r2SCAN+rVV10 calculations in the unnamed code supply the band gap, Young's modulus, bulk modulus and Poisson's ratio for the 8 crystals of space group C2/m of this table.

| crystal | band gap (eV) | Young's modulus (GPa) | bulk modulus (GPa) | Poisson's ratio |
|---|---|---|---|---|
| Y2Si2O7 | 5.37 | 162.09 | 149 | 0.3193 |
| Ba2LaNbO6 | 3.62 | 115.68 | 133 | 0.3551 |
| MgCdH4O4 | 3.07 | 86.72 | 58 | 0.2521 |
| HfPt3Se8 | 0.74 | 49.41 | 36 | 0.2743 |
| Sr2SiN2Cl2 | 3.14 | 45.09 | 44 | 0.3301 |
| La2GeI2 | 0.59 | 35.71 | 24 | 0.2558 |
| PbSbS2Br | 1.40 | 33.42 | 33 | 0.3331 |
| GePb3Se4 | 0.20 | 31.33 | 24 | 0.2867 |

As a rule, the band gap is larger where the bulk modulus is higher, with some exceptions. Compared with Sr2SiN2Cl2, MgCdH4O4 has the higher bulk modulus (58 GPa against 44 GPa) and still the smaller band gap (3.07 eV against 3.14 eV). A mean band gap of 4.02 eV holds for the 3 crystals that contain oxygen, and one of 1.21 eV for the others.